Here are 9 crystals of space group C2. For each one we give the minimum direct gap and density, calculated with PBEsol in VASP 6.6.1.

```
crystal       minimum direct gap (eV)  density (g/cm³)
Cd2Sn2AsP3                        0.1              5.1
CdAg2SiSe2S2                      0.7              5.2
MgZn4CdSe6                        1.2              5.0
Y2ScIn3N6                         1.4              7.0
Y2Sc2GaInN6                       1.4              6.0
Al2GaIn2N5                        1.4              5.7
TaNb3Ga4O16                       3.3              6.5
Si6GeSnO16                        3.9              2.8
AlB2BiO6                          4.4              4.2
```

There is no clear link between the minimum direct gap and the density here.

One caution: whether all of these crystals can actually be made is not something these calculations show. Some exist only on paper.